Surface energy and mean nearest-neighbour distance for a set of films that contain silicon

Listed here are the surface energy and mean nearest-neighbour distance of 10 films that contain silicon. All values were obtained from PET-OMat-S calculations run in UPET.

```
crystal           crystal structure    film  surface energy (J/m²)  mean nearest-neighbour distance (Å)
Re2SiGe(100)                   P2_1   4.9 Å                   1.51                                2.481
TiWSi2Ge2(110)                 F222   4.1 Å                   1.23                                2.476
HfTiSi4(110)                   F222   4.3 Å                   1.79                                2.458
ZrCuSiP(100)                 P4/nmm   7.1 Å                   1.72                                2.432
FePtSi2(001)                   P2_1  14.0 Å                   1.32                                2.319
VCoSi(110)             half-Heusler  11.5 Å                   2.51                                2.300
CoNiSi(100)                    Pnma   7.4 Å                   2.14                                2.299
Si3Ge3Sn2C2(010)                 Cm   7.5 Å                   0.77                                2.093
MoSiC2(11-20)                   R3m   6.2 Å                   1.88                                1.877
MgSiO3(11-20)                   R3c   4.9 Å                   0.99                                1.788
```

Within this table, surface energy cannot be predicted from mean nearest-neighbour distance in any evident way.